Calculated minimum direct gap, volume per atom and density for crystals of three elements

Calculated values of minimum direct gap, volume per atom and density are given for 12 crystals of three elements. The calculations used PBE in Quantum ESPRESSO. The mean atomic mass is fixed by the formula and does not depend on the calculations.

| crystal | structure | minimum direct gap (eV) | volume per atom (Å³) | mean atomic mass (u) | density (g/cm³) |
|---|---|---|---|---|---|
| Na7AgO4 | R-3m | 1.031 | 20.977 | 28 | 2.2 |
| NaBS2 | R3m | 0.577 | 18.080 | 24 | 2.2 |
| GaIn2P3 | I-4m2 | 0.611 | 24.434 | 65 | 4.4 |
| Al2CdTe4 | spinel | 0.738 | 30.135 | 97 | 5.3 |
| Mg6ZnSe7 | R-3m | 1.394 | 20.670 | 55 | 4.4 |
| MgZn3Se4 | P3m1 | 1.349 | 24.329 | 67 | 4.6 |
| KNaCl2 | P4/mmm | 4.653 | 28.334 | 33 | 1.9 |
| KSbO2 | R-3m | 1.454 | 17.066 | 48 | 4.7 |
| Cd3HgS4 | P-4m2 | 0.548 | 26.354 | 83 | 5.2 |
| KTaO3 | Cmcm | 4.180 | 20.413 | 54 | 4.4 |
| Zn3Cd4Te7 | Imm2 | 0.666 | 33.309 | 110 | 5.5 |
| RbAlO2 | Fd-3m | 3.365 | 16.766 | 36 | 3.6 |

Of all the entries, Zn3Cd4Te7 has the largest volume per atom, at 33.309 Å³. The smallest volume per atom, 16.766 Å³, is found for RbAlO2. As a tendency, a larger volume per atom goes with a higher mean atomic mass. Compare KNaCl2 with Mg6ZnSe7: the volume per atom is 28.334 Å³ against 20.670 Å³, so larger for KNaCl2, while the mean atomic mass of KNaCl2 is lower, 33 u against 55 u. Na7AgO4 and KSbO2 also run against the tendency. The volume per atom of Na7AgO4 is larger (20.977 Å³ versus 17.066 Å³), but its mean atomic mass is lower than that of KSbO2 (28 u versus 48 u). Splitting the table, the 3 crystals that contain cadmium give a mean volume per atom of 29.933 Å³, and the rest give 21.230 Å³.